**Worked example: Debye temperature and bulk modulus of crystals of space group R3**

Using MACE at the MACE-MPA-0 level, we computed the Debye temperature and bulk modulus of 12 crystals of space group R3. The table collects these results.

\begin{tabular}{lrr}
\hline
crystal & elastic Debye temperature (K) & bulk modulus (GPa) \\
\hline
RbNiP3O9 & 420 & 37.94 \\
LiSn2SbO6 & 371 & 86.11 \\
ScGaBi2O6 & 321 & 91.22 \\
GaFeBi2O6 & 327 & 97.50 \\
ScCuSn2O6 & 444 & 131.15 \\
RhIr3Sb4Se4 & 329 & 137.47 \\
Sc3BiO6 & 479 & 145.53 \\
LuY2ScO6 & 476 & 146.18 \\
ScTiFe2O6 & 476 & 159.40 \\
TiCo2SnO6 & 484 & 164.09 \\
Mn2NiSnO6 & 522 & 174.88 \\
AlGa4In3O12 & 514 & 178.34 \\
\hline
\end{tabular}

No crystal in the table exceeds AlGa4In3O12 in bulk modulus (178.34 GPa), and none falls below RbNiP3O9 (37.94 GPa). In most cases, the crystal with the higher bulk modulus also has the higher Debye temperature. The tendency does not hold for GaFeBi2O6 and RbNiP3O9. The bulk modulus of GaFeBi2O6 is higher, 97.50 GPa against 37.94 GPa, but its Debye temperature, 327 K, is lower than that of RbNiP3O9, 420 K.